This table collects calculated values for 11 crystals of space group I-42m. The properties shown are minimum optical phonon frequency, bulk modulus and transverse speed of sound, and every value comes from PET-OMat-S calculations in UPET.

| crystal | min. optical phonon at Γ (cm⁻¹) | bulk modulus (GPa) | transverse speed of sound (km/s) |
|---|---|---|---|
| BeHg3O4 | 30.7 | 101.1 | 1.36 |
| NaZn2AlTe4 | 39.8 | 33.6 | 1.66 |
| CoCu2PbSe4 | 47.8 | 54.8 | 1.41 |
| CoCu2GeTe4 | 48.9 | 37.2 | 1.52 |
| LiGa2CuTe4 | 52.3 | 37.1 | 1.89 |
| CoCu2SiTe4 | 52.4 | 49.2 | 1.76 |
| Mg2AlCuTe4 | 53.1 | 40.5 | 1.98 |
| BaLi2SnSe4 | 60.5 | 30.1 | 1.82 |
| Mg2InCuS4 | 79.5 | 59.6 | 2.61 |
| BeCd3O4 | 80.5 | 113.0 | 2.27 |
| CaBe3O4 | 226.7 | 140.6 | 3.69 |

Among these crystals, the minimum optical phonon frequency is highest for CaBe3O4, where it reaches 226.7 cm⁻¹. It is lowest for BeHg3O4, at 30.7 cm⁻¹. As a rule, crystals with a higher transverse speed of sound also have a higher minimum optical phonon frequency, though the rule does not hold in every case. We can see an exception when we compare NaZn2AlTe4 with CoCu2PbSe4. NaZn2AlTe4 has the higher transverse speed of sound (1.66 km/s against 1.41 km/s), and yet its minimum optical phonon frequency of 39.8 cm⁻¹ is lower than the 47.8 cm⁻¹ of CoCu2PbSe4. Taking the mean minimum optical phonon frequency over the 3 crystals that contain beryllium gives 112.6 cm⁻¹. For the remaining crystals, the mean is 54.3 cm⁻¹. One point to remember is that some of these crystals exist only on paper. Calculations of this kind do not show whether they can all be made.